### Shear modulus, elastic constant C44 and volume per atom computed for crystals that contain hafnium

The table lists 12 crystals that contain hafnium with their shear modulus, elastic constant C44 and volume per atom. Every value comes from my SevenNet-0 calculations in SevenNet 0.13.0.

<table>
<tr><th>crystal</th><th>structure</th><th>shear modulus (GPa)</th><th>C44 (GPa)</th><th>volume per atom (Å³)</th></tr>
<tr><td>Hf2CoCu</td><td>P4/mmm</td><td>21.4</td><td>22.6</td><td>16.16</td></tr>
<tr><td>HfCoSi</td><td>half-Heusler</td><td>56.7</td><td>47.8</td><td>16.05</td></tr>
<tr><td>Hf2Cu3</td><td>P4/nmm</td><td>27.7</td><td>33.3</td><td>15.95</td></tr>
<tr><td>HfO2</td><td>I4_1/amd</td><td>48.0</td><td>30.1</td><td>14.23</td></tr>
<tr><td>HfNbFe4</td><td>F-43m</td><td>51.2</td><td>57.5</td><td>13.81</td></tr>
<tr><td>HfTiTaCo9</td><td>P4mm</td><td>51.8</td><td>77.4</td><td>12.17</td></tr>
<tr><td>ZrHf2NbN4</td><td>P4/mmm</td><td>92.1</td><td>57.5</td><td>11.75</td></tr>
<tr><td>ZrHf3W2N6</td><td>R3</td><td>103.8</td><td>84.3</td><td>11.22</td></tr>
<tr><td>HfO2</td><td>fluorite</td><td>105.7</td><td>72.2</td><td>10.89</td></tr>
<tr><td>HfZn2GeO6</td><td>R3</td><td>81.3</td><td>78.6</td><td>10.85</td></tr>
<tr><td>Hf2GeO6</td><td>P-3m1</td><td>88.8</td><td>168.6</td><td>10.41</td></tr>
<tr><td>HfVO4</td><td>R-3m</td><td>82.4</td><td>128.3</td><td>10.03</td></tr>
</table>

There is a loose tendency for crystals with a higher elastic constant C44 to have a smaller volume per atom. HfCoSi and HfO2 (I4_1/amd) don't fit the trend. Although HfCoSi has the higher elastic constant C44 (47.8 GPa versus 30.1 GPa), its volume per atom is larger: 16.05 Å³ against 14.23 Å³. For the 5 crystals that contain oxygen I get a mean elastic constant C44 of 95.6 GPa, against 54.3 GPa for all the others. Of all the crystals here, Hf2GeO6 has the highest elastic constant C44, 168.6 GPa, and Hf2CoCu the lowest elastic constant C44, 22.6 GPa.